### Crystals of space group P4/mmm that contain ruthenium: densities of states near the Fermi level

We report here the densities of states near the Fermi level of 11 crystals of space group P4/mmm that contain ruthenium, as calculated at the LDA level in SIESTA. Prior to these calculations, all structures were relaxed with r2SCAN. The mean atomic mass given in the table is derived from the composition alone and is not a result of the calculations.

| crystal | mean atomic mass (u) | DOS within 0.2 eV of the Fermi level (states/eV per atom) |
|---|---|---|
| NbAlRu2 | 80.5 | 0.3 |
| NiRuSi2 | 54.0 | 0.3 |
| CoRuSi2 | 54.0 | 0.5 |
| TiAlRu2 | 69.2 | 0.6 |
| IrRuSi2 | 87.4 | 0.7 |
| Ta2NbRu3 | 126.3 | 0.7 |
| Nb2PtRu | 120.5 | 0.8 |
| TiRu5W4 | 128.9 | 0.9 |
| TiTa2Nb2Ru5 | 110.1 | 0.9 |
| TaNbRu6 | 110.0 | 1.2 |
| PdRu | 103.7 | 1.6 |

Separating the table into the 3 crystals that contain silicon and the others gives mean densities of states near the Fermi level of 0.5 states/eV per atom and 0.9 states/eV per atom respectively. Broadly speaking, the density of states near the Fermi level follows the mean atomic mass: where one is higher, the other is usually higher. The comparison of Ta2NbRu3 with PdRu runs counter to this trend. Although Ta2NbRu3 has the higher mean atomic mass of the two (126.3 u against 103.7 u), its density of states near the Fermi level is lower (0.7 states/eV per atom against 1.6 states/eV per atom).